# Table of surface energy, ionisation energy, mean nearest-neighbour distance and band gap for films with (11-20) faces that contain arsenic

The following values of surface energy, ionisation energy, mean nearest-neighbour distance and band gap were obtained from r2SCAN calculations in VASP 6.6.1 for 12 films with (11-20) faces that contain arsenic.

| crystal | crystal structure | film | surface energy (J/m²) | ionisation energy (eV) | mean nearest-neighbour distance (Å) | band gap (eV) |
|---|---|---|---|---|---|---|
| Cu2AsCl(11-20) | P3m1 | 5.0 Å | 0.205 | 4.9 | 2.307 | 0.2 |
| Ga3AlAs4(11-20) | P3m1 | 4.0 Å | 0.568 | 5.8 | 2.389 | 2.1 |
| Al3GaBiAs3(11-20) | R3m | 10.3 Å | 0.596 | 4.9 | 2.479 | 0.6 |
| InAs(11-20) | wurtzite | 10.7 Å | 0.507 | 5.2 | 2.626 | 1.1 |
| AlGaInAs3(11-20) | P3m1 | 4.2 Å | 0.541 | 5.6 | 2.430 | 2.0 |
| Tl3AsSe3(11-20) | R3m | 4.9 Å | 0.227 | 4.6 | 2.659 | 2.1 |
| In3AsPN(11-20) | P3m1 | 6.0 Å | 0.578 | 5.1 | 2.345 | 0.7 |
| Al2In3As3P2(11-20) | R3m | 4.1 Å | 0.579 | 5.7 | 2.420 | 2.2 |
| PbSbAsO6(11-20) | P312 | 7.8 Å | 0.985 | 7.5 | 1.889 | 3.1 |
| B5SbAs4(11-20) | R3m | 6.9 Å | 1.370 | 5.3 | 2.049 | 0.6 |
| AlInAs2(11-20) | P3m1 | 10.4 Å | 0.584 | 5.4 | 2.488 | 1.5 |
| SrAgAs(11-20) | P6_3/mmc | 6.7 Å | 0.941 | 4.1 | 2.752 | 0.1 |

Among these crystals, the ionisation energy of PbSbAsO6(11-20) is the highest, at 7.5 eV. That of SrAgAs(11-20) is the lowest, at 4.1 eV. The band gap broadly follows the ionisation energy: where the ionisation energy is higher, the band gap is mostly larger too. One exception concerns B5SbAs4(11-20) and Tl3AsSe3(11-20). The ionisation energy is higher for B5SbAs4(11-20) (5.3 eV) than for Tl3AsSe3(11-20) (4.6 eV), while the band gap of B5SbAs4(11-20), at 0.6 eV, is smaller than that of Tl3AsSe3(11-20), at 2.1 eV.